Volume per atom and density results for crystals that contain silicon

For 8 crystals that contain silicon, the volume per atom and density were calculated at the PBEsol level in VASP 6.6.1. The results are tabulated below. Unlike the other columns, the mean atomic mass came directly from the composition.

```
crystal           volume per atom (Å³)  density (g/cm³)  mean atomic mass (u)
Co2Si (P6_3/mmc)                 10.31            7.833                 48.65
HfSiO4 (I-4m2)                   11.21            6.680                 45.10
NiSi (Pmmn)                      11.30            6.376                 43.39
NiSi (I4mm)                      11.46            6.288                 43.39
TaSi3 (I4/mmm)                   14.31            7.694                 66.30
TiSi3 (Fm-3m)                    14.64            3.746                 33.03
NbSi (rock salt)                 16.57            6.062                 60.50
LaRhSi3 (I4mm)                   17.60            6.153                 65.22
```

In most cases, the crystals with the higher density showed the smaller volume per atom. The trend did not hold for TaSi3 compared with NiSi (Pmmn). Although TaSi3 had the higher density (7.694 g/cm³ versus 6.376 g/cm³), its volume per atom (14.31 Å³) was larger than that of NiSi (Pmmn) (11.30 Å³). The density ranking was explained by atomic mass. TaSi3 took up more volume per atom than NiSi (Pmmn) but had heavier atoms on average (66.30 u against 43.39 u), and density is mean atomic mass over volume per atom. Another departure from the tendency was recorded for LaRhSi3 against TiSi3. Although LaRhSi3 had the higher density of the two (6.153 g/cm³ versus 3.746 g/cm³), its volume per atom was larger than that of TiSi3 (17.60 Å³ versus 14.64 Å³). LaRhSi3 came out denser than TiSi3 despite a larger volume per atom. With density defined as mean atomic mass over volume per atom, this followed from its heavier atoms, 65.22 u on average compared with 33.03 u. Co2Si and TaSi3 had nearly the same density (7.833 g/cm³ and 7.694 g/cm³) but clearly different volume per atom: 10.31 Å³ against 14.31 Å³. The density ranged from 3.746 g/cm³ for TiSi3 to 7.833 g/cm³ for Co2Si.